Results for films that contain magnesium: ionisation energy, electron affinity and minimum direct gap

For 6 films that contain magnesium, we calculated the ionisation energy, electron affinity and minimum direct gap with r2SCAN+D3(BJ), using VASP. The results are collected in the table below. We used structures that had previously been relaxed with r2SCAN.

\begin{tabular}{lrrrrr}
\hline
crystal & crystal structure & film & ionisation energy (eV) & electron affinity (eV) & minimum direct gap (eV) \\
\hline
MgF2(001) & rutile & 7.5 Å & 8.16 & 1.3 & 6.92 \\
Mg2Si(110) & antifluorite & 4.5 Å & 3.88 & 3.0 & 0.85 \\
MgS(10-10) & P6\_3mc & 10.4 Å & 4.46 & 3.6 & 0.88 \\
MgHgSe2(11-20) & R3m & 4.3 Å & 6.13 & 3.8 & 2.32 \\
Mg3HgSe2S2(11-20) & P3m1 & 8.3 Å & 6.28 & 3.8 & 2.45 \\
MgGeN2(11-20) & R3m & 4.8 Å & 5.31 & 4.3 & 1.06 \\
\hline
\end{tabular}

The ionisation energy ranges from 3.88 eV for Mg2Si(110) to 8.16 eV for MgF2(001). Whether the table is sorted by ionisation energy or by minimum direct gap, the sequence of crystals is identical.